### Calculated volume per atom and density: crystals that contain zinc

The table below collects the volume per atom and density for 15 crystals that contain zinc, computed with PBEsol in GPAW. The mean atomic mass column isn't a calculated result, since it simply follows from the formula.

| crystal | volume per atom (Å³) | density (g/cm³) | mean atomic mass (u) |
|---|---|---|---|
| NaZnF3 (Pnma) | 11.72 | 4.1 | 29.07 |
| V2Zn2O7 (C2/m) | 12.00 | 4.3 | 31.33 |
| Zn2BiSbN4 (I-4m2) | 12.18 | 8.8 | 64.69 |
| TiZn2Ni (Heusler) | 12.94 | 7.6 | 59.33 |
| LiZn (P4_2/mmc) | 14.09 | 4.3 | 36.16 |
| Zn2PbN2 (P2/m) | 14.43 | 8.4 | 73.19 |
| ScZnTlC2 (P-4m2) | 16.10 | 7.0 | 67.75 |
| ZnCd3Cu4Ag4 (Pmm2) | 16.11 | 9.3 | 90.69 |
| Ba2ZnCuO4 (P4/mmm) | 17.25 | 5.6 | 58.45 |
| Zn2Si2As3P (C2) | 20.67 | 4.4 | 55.33 |
| Li2ZnSnS4 (Pc) | 21.19 | 3.2 | 40.78 |
| Mg2ZnTeSe2 (P-3m1) | 21.32 | 5.2 | 66.59 |
| Zn2AsBr (P3m1) | 24.88 | 4.8 | 71.40 |
| ZnHgSe2 (P-4m2) | 25.51 | 6.9 | 105.98 |
| ZnIn2Te4 (I-4) | 32.48 | 5.9 | 115.06 |

As a rough rule in this table, a higher mean atomic mass goes along with a higher density, with some exceptions. Not every pair fits. With 115.06 u, ZnIn2Te4 has a higher mean atomic mass than Zn2BiSbN4 (64.69 u), and still its density of 5.9 g/cm³ is lower than that of Zn2BiSbN4, 8.8 g/cm³. Here ZnIn2Te4 has the heavier atoms, yet it is less dense than Zn2BiSbN4. The reason is space: each atom of ZnIn2Te4 occupies 32.48 Å³, compared with 12.18 Å³ for Zn2BiSbN4. Since density is mean atomic mass divided by volume per atom, that settles it.